### Calculated density and mean nearest-neighbour distance for crystals of three elements

Using SevenNet with SevenNet-0, we obtained the density and mean nearest-neighbour distance of 9 crystals of three elements, listed in the table below. No calculation was needed for the mean atomic mass, which follows from the formula.

| crystal | structure | density (g/cm³) | mean atomic mass (u) | mean nearest-neighbour distance (Å) |
|---|---|---|---|---|
| CaCrO4 | I4_1/amd | 3.03 | 26.0 | 1.7919 |
| AlGa2P3 | Imm2 | 3.44 | 43.2 | 2.3790 |
| CaMnO2 | P4/mmm | 4.12 | 31.8 | 2.3301 |
| TiVO3 | R-3 | 4.46 | 29.4 | 1.9465 |
| AlGa2As3 | C222_1 | 4.57 | 65.2 | 2.4805 |
| MgCd2P2 | P-3m1 | 4.90 | 62.2 | 2.6680 |
| Ti2CrN3 | P-3m1 | 5.51 | 31.6 | 2.0950 |
| V2Cu3Sb4 | P6_3/mmc | 7.63 | 86.6 | 2.6306 |
| Au2PtIr | P-6m2 | 19.84 | 195.3 | 2.8220 |

The table shows a tendency for the density to rise along with the mean atomic mass. AlGa2P3 and TiVO3 go against this tendency. AlGa2P3 has the higher mean atomic mass (43.2 u against 29.4 u), yet its density, 3.44 g/cm³, is lower than that of TiVO3, 4.46 g/cm³. The atoms of AlGa2P3 are heavier than those of TiVO3, yet AlGa2P3 has the lower density. This follows from its larger volume per atom, 20.88 Å³ compared with 10.93 Å³. AlGa2As3 and Ti2CrN3 do not follow the tendency either. AlGa2As3 reaches the higher mean atomic mass of the two (65.2 u against 31.6 u), yet its density (4.57 g/cm³) is lower than that of Ti2CrN3 (5.51 g/cm³). Despite its heavier atoms, AlGa2As3 has a lower density than Ti2CrN3, because each atom in AlGa2As3 occupies 23.70 Å³ while each atom in Ti2CrN3 occupies 9.53 Å³. The density spans from 3.03 g/cm³ for CaCrO4 to 19.84 g/cm³ for Au2PtIr.